The band gaps given here for 12 crystals of space group Cm are computed values. They come from PBE+D3 calculations carried out with GPAW. All calculations start from structures that PBE had already relaxed. Unlike the other columns, the mean atomic mass is not computed. It is fixed by the composition.

```
crystal        band gap (eV)  mean atomic mass (u)
Ga8Sb3As5              0.000                 81.10
In5SbAs4               0.000                 99.55
AlGa6Sb7               0.000                 92.69
GaInAs2                0.000                 83.60
LiSbSe2                0.199                 71.66
Al2Ga3Sb2As2P          0.364                 68.75
AlIn3O6                0.963                 46.74
GaInO3                 1.055                 46.51
Rb4Si2GeCS2            1.075                 54.68
Li2CuTeS3I             1.087                 53.51
Ba3SrI4O2              3.217                103.92
BaSr3I4O2              3.314                 93.98
```

AlGa6Sb7 and BaSr3I4O2 are almost equal in mean atomic mass. They are far apart in band gap: 0.000 eV against 3.314 eV. Their values of mean atomic mass are 92.69 u and 93.98 u. Mean atomic mass and band gap show no clear relation in this table.